The following table gives 6 crystals of two elements together with their transverse speed of sound, Poisson's ratio and density of states at the Fermi level, as obtained from PBEsol calculations run in CP2K 2026.2. The mean atomic mass, by contrast, is not a result of the calculations. It can be found from the formula.

| crystal | structure | transverse speed of sound (km/s) | Poisson's ratio | mean atomic mass (u) | DOS at the Fermi level (states/eV per atom) |
|---|---|---|---|---|---|
| ScN | rock salt | 6.13 | 0.19 | 29.5 | 0.03 |
| TiN | rock salt | 6.07 | 0.23 | 30.9 | 0.40 |
| ZrN | rock salt | 4.66 | 0.25 | 52.6 | 0.32 |
| GeSn | zinc blende | 2.29 | 0.25 | 95.7 | 0.05 |
| PtW | P4/nmm | 2.29 | 0.34 | 189.5 | 0.53 |
| GeSn | wurtzite | 2.27 | 0.25 | 95.7 | 0.03 |

A higher mean atomic mass and a lower transverse speed of sound tend to go together in these crystals, even if not every crystal fits the pattern. Look at PtW and GeSn (wurtzite) to see that the rule is not strict: PtW has a higher mean atomic mass (189.5 u against 95.7 u), but a higher transverse speed of sound (2.29 km/s against 2.27 km/s). Taking the mean transverse speed of sound of the 3 crystals that contain nitrogen gives 5.62 km/s, and the same mean for all the others gives 2.28 km/s.